**Calculated effective hole mass, volume per atom and effective electron mass of crystals of four elements**

This section collects effective hole mass, volume per atom and effective electron mass for 10 crystals of four elements. The values are results of r2SCAN calculations carried out with the unnamed code.

```
crystal     structure  hole mass (mₑ)  volume per atom (Å³)  electron mass (mₑ)
LuYAl2O6       P4/mmm             0.8                 9.870                 0.5
BaSc2ZrO6      P4/mmm             1.0                12.896                 0.8
SrPtS2O          Cmcm             2.0                19.761                 0.6
Al2Cu2TeS3         C2             0.6                20.362                 0.3
AlGa2InP4        Amm2             0.3                21.608                 0.2
AlGaP2S8           C2             0.8                22.662                 0.8
Mg2Ge2As3P         C2             0.2                23.975                 0.1
Al4GeSb2Se      I-42m             0.2                26.572                 0.2
KTl2Bi3S6        C2/m             0.5                27.300                 0.2
Na2Mg2SbP          Cm             0.4                28.421                 0.2
```

Of all entries, LuYAl2O6 shows the smallest volume per atom, 9.870 Å³, and Na2Mg2SbP the largest, 28.421 Å³. When the crystals are compared pairwise, the one with the larger volume per atom mostly has the smaller effective hole mass. Against this trend, Na2Mg2SbP has a larger volume per atom than Mg2Ge2As3P (28.421 Å³ versus 23.975 Å³), and still the effective hole mass of Na2Mg2SbP is larger: 0.4 mₑ against 0.2 mₑ. The same kind of deviation is seen between SrPtS2O and LuYAl2O6. The volume per atom of SrPtS2O is larger than that of LuYAl2O6 (19.761 Å³ and 9.870 Å³), and yet the effective hole mass of SrPtS2O is larger, at 2.0 mₑ against 0.8 mₑ. Averaged over the 3 crystals that contain oxygen, the volume per atom is 14.176 Å³. For the remaining crystals the average is 24.414 Å³.